**Films with (100) faces, calculated density of states near the Fermi level and work function**

The density of states near the Fermi level and work function given here for 7 films with (100) faces were calculated, with PBE as the method and VASP 6.6.1 as the code.

```
crystal         crystal structure                     film  DOS within 0.2 eV of the Fermi level (states/eV per atom)  work function (eV)
Pt5Re2Mo3(100)                  –  11 Å, Re at the surface                                                      0.820                 5.3
Ta3B2(100)                 P4/mbm                    6.2 Å                                                      0.806                 4.2
LaAl3Cu(100)                 I4mm                    4.3 Å                                                      0.660                 4.0
Ga3Co(100)               P4_2/mnm                    9.4 Å                                                      0.558                 4.4
NiPdSi2(100)               Pmn2_1                    3.4 Å                                                      0.463                 4.7
Mg3Zn5In2(100)                  –   8 Å, In at the surface                                                      0.343                 3.9
Ag3Pd(100)                 I4/mmm                    8.2 Å                                                      0.287                 4.5
```

The work function ranges from 3.9 eV for Mg3Zn5In2(100) to 5.3 eV for Pt5Re2Mo3(100). For these crystals, knowing the density of states near the Fermi level tells you little about the work function. Pt5Re2Mo3(100) and Ta3B2(100) have nearly the same density of states near the Fermi level (0.820 states/eV per atom and 0.806 states/eV per atom), but clearly different work function: 5.3 eV against 4.2 eV.